The following table gives calculated surface energy and mean nearest-neighbour distance for 16 films that contain antimony. The calculations used PET-MAD-S 1.6+D3(BJ) and were carried out in UPET 0.3.1.

\begin{tabular}{lrrrr}
\hline
crystal & crystal structure & film & surface energy (J/m²) & mean nearest-neighbour distance (Å) \\
\hline
Na6BiSb(11-20) & P-6m2 & 5.4 Å & 0.42 & 3.05 \\
ZnCdSb3I(010) & Cc & 5.0 Å & 0.44 & 2.71 \\
AlIn4Sb5(100) & Imm2 & 4.6 Å & 0.52 & 2.72 \\
GaInSb2(11-20) & P3m1 & 9.1 Å & 0.54 & 2.68 \\
AlGa2InSb4(11-20) & P3m1 & 4.4 Å & 0.55 & 2.63 \\
Al2GaIn2Sb5(100) & Imm2 & 4.5 Å & 0.57 & 2.66 \\
Ga2InSbAs2(11-20) & P3m1 & 8.5 Å & 0.58 & 2.52 \\
Ga5SbAs4(11-20) & R3m & 4.1 Å & 0.64 & 2.43 \\
Ga2InSb3(100) & Imm2 & 6.6 Å & 0.66 & 2.66 \\
AlGaInSb3(100) & Imm2 & 11.1 Å & 0.67 & 2.68 \\
Ga5SbAs2P2(11-20) & R3m & 4.1 Å & 0.67 & 2.37 \\
GaInSbAs(11-20) & R3m & 6.5 Å & 0.71 & 2.53 \\
Al2SbAs(11-20) & R3m & 14.6 Å & 0.79 & 2.50 \\
AlBSbAs(11-20) & R3m & 5.8 Å & 1.07 & 2.18 \\
LiZnSb(10-10) & P6\_3mc & 15.5 Å & 1.19 & 2.64 \\
Li3Zn2SbO6(010) & C2/m & 13.4 Å & 1.40 & 2.01 \\
\hline
\end{tabular}

The surface energy spans a range from 0.42 J/m² for Na6BiSb(11-20) up to 1.40 J/m² for Li3Zn2SbO6(010). In most rows, a higher surface energy is paired with a smaller mean nearest-neighbour distance. Treat this as a tendency, not a rule. LiZnSb(10-10) and Ga5SbAs4(11-20) go against this tendency. The surface energy of LiZnSb(10-10) (1.19 J/m²) is higher than that of Ga5SbAs4(11-20) (0.64 J/m²), yet its mean nearest-neighbour distance (2.64 Å) is larger than the mean nearest-neighbour distance of Ga5SbAs4(11-20) (2.43 Å). Splitting the table by whether the crystals contain zinc gives a mean surface energy of 1.01 J/m² for those 3 crystals and 0.65 J/m² for the rest.